Here are 14 crystals of space group I-42d. For each one we give the band gap and density, calculated with LDA in SIESTA.

| crystal | band gap (eV) | density (g/cm³) |
|---|---|---|
| LiAlS2 | 3.2 | 2.13 |
| MgSiP2 | 1.2 | 2.32 |
| NaAlSe2 | 2.6 | 3.49 |
| SnS2 | 1.4 | 3.99 |
| AlAgS2 | 2.0 | 4.06 |
| Si3Sn | 0.0 | 4.70 |
| ScCuSe2 | 1.1 | 4.77 |
| Ga2AsP | 1.2 | 4.82 |
| Ga2SbP | 0.9 | 5.14 |
| InCuSe2 | 0.0 | 5.83 |
| Ga2BiP | 0.0 | 6.35 |
| SiPbAs2 | 0.0 | 6.64 |
| GePbAs2 | 0.0 | 7.13 |
| GaAuTe2 | 0.0 | 7.43 |

The density and the band gap mostly move in opposite directions here. Where the density is higher, the band gap is usually smaller. The tendency does not always hold. For Ga2SbP the density is 5.14 g/cm³, for Si3Sn it is 4.70 g/cm³. The band gap of Ga2SbP is 0.9 eV, which is larger than the 0.0 eV of Si3Sn. Measured band gaps are usually larger than those calculated with LDA.